For 16 crystals of space group P6_322, the volume per atom and formation energy were calculated with r2SCAN using VASP 6.6.1, and the results are collected below. The mean atomic mass was obtained from the formula of each crystal, not calculated.

```
crystal   mean atomic mass (u)  volume per atom (Å³)  formation energy (eV/atom)
Ca2ZnTe3                    88                 30.11                       −1.24
NbAl5                       38                 15.97                       −0.24
TaCu5                       83                 12.70                        0.18
Zr3C                        71                 19.15                       −0.48
SnO2                        50                 24.27                       −1.40
Cu5W                        84                 12.36                        0.37
Ti3VWSi3                    58                 14.68                       −0.71
Cu5Mo                       69                 12.34                        0.31
TaAl5                       53                 15.91                       −0.19
SiO2                        20                 15.77                       −3.05
Zr3O                        72                 17.97                       −1.55
NbCu5                       68                 12.73                        0.18
Al5Mo                       38                 15.10                       −0.28
Pt3N                       150                 13.76                        0.69
Ni3N                        48                  9.64                        0.00
Al5W                        53                 15.07                       −0.19
```

Of all entries, Ca2ZnTe3 has the largest volume per atom, at 30.11 Å³, and Ni3N the smallest volume per atom, at 9.64 Å³. A higher formation energy mostly goes with a smaller volume per atom, though not in every case. Compared with Ni3N, Pt3N has a higher formation energy (0.69 eV/atom versus 0.00 eV/atom) and yet a larger volume per atom (13.76 Å³ versus 9.64 Å³).